## Results for crystals that contain carbon: minimum direct gap, density and mean nearest-neighbour distance

We ran HSE06 calculations in VASP for 11 crystals that contain carbon, and the table shows the resulting minimum direct gap, density and mean nearest-neighbour distance. Unlike the other columns, the mean atomic mass is worked out from the formula alone.

```json
[
  {"crystal": "Sc2SeC", "structure": "R3m", "minimum direct gap (eV)": 1.515, "density (g/cm³)": 3.534, "mean nearest-neighbour distance (Å)": 2.244, "mean atomic mass (u)": 45},
  {"crystal": "Si7C", "structure": "Pmm2", "minimum direct gap (eV)": 0.270, "density (g/cm³)": 2.516, "mean nearest-neighbour distance (Å)": 2.134, "mean atomic mass (u)": 26},
  {"crystal": "Al4SeCN2", "structure": "I-42m", "minimum direct gap (eV)": 1.370, "density (g/cm³)": 3.600, "mean nearest-neighbour distance (Å)": 1.994, "mean atomic mass (u)": 28},
  {"crystal": "Al4CSN2", "structure": "I-42m", "minimum direct gap (eV)": 1.924, "density (g/cm³)": 2.977, "mean nearest-neighbour distance (Å)": 1.972, "mean atomic mass (u)": 23},
  {"crystal": "Al4C3", "structure": "R-3m", "minimum direct gap (eV)": 2.936, "density (g/cm³)": 2.993, "mean nearest-neighbour distance (Å)": 1.960, "mean atomic mass (u)": 21},
  {"crystal": "SiC", "structure": "P3m1", "minimum direct gap (eV)": 3.899, "density (g/cm³)": 3.244, "mean nearest-neighbour distance (Å)": 1.881, "mean atomic mass (u)": 20},
  {"crystal": "GaSiCN", "structure": "P3m1", "minimum direct gap (eV)": 4.173, "density (g/cm³)": 4.800, "mean nearest-neighbour distance (Å)": 1.850, "mean atomic mass (u)": 31},
  {"crystal": "K2CO3", "structure": "P6_3/mcm", "minimum direct gap (eV)": 6.023, "density (g/cm³)": 2.503, "mean nearest-neighbour distance (Å)": 1.788, "mean atomic mass (u)": 23},
  {"crystal": "Cd2HgC3N6", "structure": "C2/m", "minimum direct gap (eV)": 2.717, "density (g/cm³)": 5.517, "mean nearest-neighbour distance (Å)": 1.521, "mean atomic mass (u)": 45},
  {"crystal": "CdCN2", "structure": "R-3m", "minimum direct gap (eV)": 3.674, "density (g/cm³)": 4.715, "mean nearest-neighbour distance (Å)": 1.516, "mean atomic mass (u)": 38},
  {"crystal": "GeCO4", "structure": "I-4", "minimum direct gap (eV)": 7.517, "density (g/cm³)": 3.700, "mean nearest-neighbour distance (Å)": 1.445, "mean atomic mass (u)": 25}
]
```

Among the crystals in the table, GeCO4 has the largest minimum direct gap at 7.517 eV, and Si7C has the smallest at 0.270 eV. The minimum direct gap mostly runs against the mean nearest-neighbour distance: when the mean nearest-neighbour distance is larger, the minimum direct gap is usually smaller. One exception is SiC. Its mean nearest-neighbour distance is larger than that of Cd2HgC3N6 (1.881 Å against 1.521 Å), yet its minimum direct gap is larger (3.899 eV against 2.717 eV).